For 7 crystals of space group P4/nmm, the mean nearest-neighbour distance and density given below were calculated with SevenNet-l3i5 in SevenNet. The mean atomic mass is independent of the calculations, being determined by the formula.

\begin{tabular}{lrrr}
\hline
crystal & mean nearest-neighbour distance (Å) & density (g/cm³) & mean atomic mass (u) \\
\hline
HfGeTe & 2.87 & 9.7 & 126 \\
SrPt2As2 & 2.72 & 10.1 & 126 \\
SrPd2As2 & 2.73 & 7.3 & 90 \\
BaTiGe & 2.88 & 4.6 & 86 \\
TiRh & 2.55 & 8.2 & 75 \\
SrNi2As2 & 2.59 & 6.7 & 71 \\
NaMnP & 2.50 & 3.6 & 36 \\
\hline
\end{tabular}

The smallest mean nearest-neighbour distance, 2.50 Å, belongs to NaMnP, and the largest, 2.88 Å, to BaTiGe. Crystals with a larger mean nearest-neighbour distance tend to have a higher mean atomic mass as well. BaTiGe is an exception: its mean nearest-neighbour distance is larger than that of SrPt2As2 (2.88 Å against 2.72 Å), yet its mean atomic mass is lower (86 u against 126 u). Along the series SrNi2As2 2.59 Å, SrPd2As2 2.73 Å, SrPt2As2 2.72 Å, only one element changes, moving down a group, but the mean nearest-neighbour distance does not change in one direction.